The table lists the density of states near the Fermi level and maximum atomic spin moment of 6 crystals of three elements, calculated with PBE in Quantum ESPRESSO 7.5.

```
crystal,structure,DOS within 0.2 eV of the Fermi level (states/eV per atom),max. spin moment of an atom (μB)
TiCr2Ge6,C222,0.380,1.13
ScMnAu4,C2/m,0.425,3.95
CuSnO3,C2/m,0.430,0.59
Mn3CrO6,R3,0.471,3.51
MnNi6Pd,P4/mmm,1.323,3.25
MnFe2Co2,Fmmm,1.343,2.43
```

In this table, density of states near the Fermi level and maximum atomic spin moment show no clear relation. In this set, the maximum atomic spin moment is largest for ScMnAu4 (3.95 μB) and smallest for CuSnO3 (0.59 μB).